The table gives calculated density, volume per atom and formation energy for 12 crystals of three elements. The calculations were done in the unnamed code at the r2SCAN level. Only the mean atomic mass is not a calculated result here. It follows from the formula alone.

| crystal | density (g/cm³) | volume per atom (Å³) | mean atomic mass (u) | formation energy (eV/atom) |
|---|---|---|---|---|
| Y3Sc4N7 (R3m) | 5.059 | 12.77 | 38.9 | -2.04 |
| GdB3C3 (R3m) | 5.376 | 9.96 | 32.2 | -0.20 |
| Ga5Sb3As2 (Imm2) | 5.455 | 26.29 | 86.4 | -0.30 |
| CaCu2Sn2 (P4/nmm) | 6.412 | 20.96 | 80.9 | -0.31 |
| Nb4SeS3 (P-6m2) | 6.987 | 16.24 | 68.3 | -0.99 |
| BaSnO3 (R-3c) | 7.160 | 14.10 | 60.8 | -2.46 |
| BaHfAs2 (R-3m) | 7.264 | 26.61 | 116.4 | -1.28 |
| Y2ZnPt (P4/mmm) | 8.315 | 21.88 | 109.6 | -0.87 |
| ScAuSi (P-6m2) | 8.456 | 17.67 | 90.0 | -0.82 |
| Zr4AgAu (P4/mmm) | 8.733 | 21.22 | 111.6 | -0.28 |
| In3Au2Pd (R3m) | 10.559 | 22.14 | 140.8 | -0.27 |
| V3Ir4W (Imm2) | 16.400 | 13.99 | 138.2 | -0.49 |

Of all the crystals in the table, V3Ir4W has the highest density (16.400 g/cm³) and Y3Sc4N7 the lowest (5.059 g/cm³). Crystals with a higher density mostly also have a higher mean atomic mass. One case that goes against this is BaSnO3 compared with Ga5Sb3As2. With a density of 7.160 g/cm³ against 5.455 g/cm³, BaSnO3 has the higher density, but its mean atomic mass of 60.8 u is lower than the 86.4 u of Ga5Sb3As2. Although Ga5Sb3As2 has the heavier atoms, they are spread over more volume, 26.29 Å³ versus 14.10 Å³ for BaSnO3. That is why Ga5Sb3As2 is the less dense of the two. The density is almost the same for BaSnO3 (7.160 g/cm³) and BaHfAs2 (7.264 g/cm³), while the mean atomic mass differs clearly: 60.8 u against 116.4 u.